Computed net spin moment per atom and surface energy for films with (100) faces

This table gives calculated net spin moment per atom and surface energy for 6 films with (100) faces. The calculations used PBEsol and were run in GPAW.

| crystal | crystal structure | film | net moment per atom (μB) | surface energy (J/m²) |
|---|---|---|---|---|
| TaCrO4(100) | Cmmm | 6.5 Å | 0.447 | 1.4 |
| Fe3Ni2Pt(100) | C2/m | 11.5 Å | 1.653 | 2.6 |
| FeNi4(100) | C2/m | 7.1 Å | 1.082 | 2.7 |
| KMnCuS2(100) | I-4m2 | 7.8 Å | 1.000 | 0.5 |
| HfVO4(100) | P-42_1m | 9.3 Å | 0.167 | 0.9 |
| Cr2AlB2(100) | Cmmm | 8.7 Å | 0.262 | 3.6 |

Of the crystals listed, Cr2AlB2(100) has the highest surface energy, at 3.6 J/m², and KMnCuS2(100) has the lowest, at 0.5 J/m². The net spin moment per atom and the surface energy of these crystals show no evident connection.